Here we collect calculated formation energy, density and density of states near the Fermi level for 8 crystals of space group C2/m. The calculations used LDA and were run in SIESTA 5.4.2.

```
crystal    formation energy (eV/atom)  density (g/cm³)  DOS within 0.2 eV of the Fermi level (states/eV per atom)
Nb2PdS6                         -1.10            4.950                                                       0.16
VWSi4                           -0.49            7.529                                                       0.32
MgHgPd2O4                       -1.05            8.379                                                       0.58
NbPt2Se6                        -0.42            8.548                                                       0.61
ZrRu3N4                         -0.53            9.450                                                       0.60
Nb2WMo2                         -0.08           11.691                                                       0.52
NbW6                            -0.04           18.104                                                       0.38
W6Mo                             0.00           18.431                                                       0.49
```

The formation energy and the density tend to go together in this table: a higher formation energy usually comes with a higher density. Compare VWSi4 with MgHgPd2O4. Although VWSi4 has the higher formation energy (-0.49 eV/atom versus -1.05 eV/atom), its density of 7.529 g/cm³ is lower than the 8.379 g/cm³ of MgHgPd2O4. If we separate out the 4 crystals that contain tungsten, their mean density comes to 13.939 g/cm³, against 7.832 g/cm³ for the rest.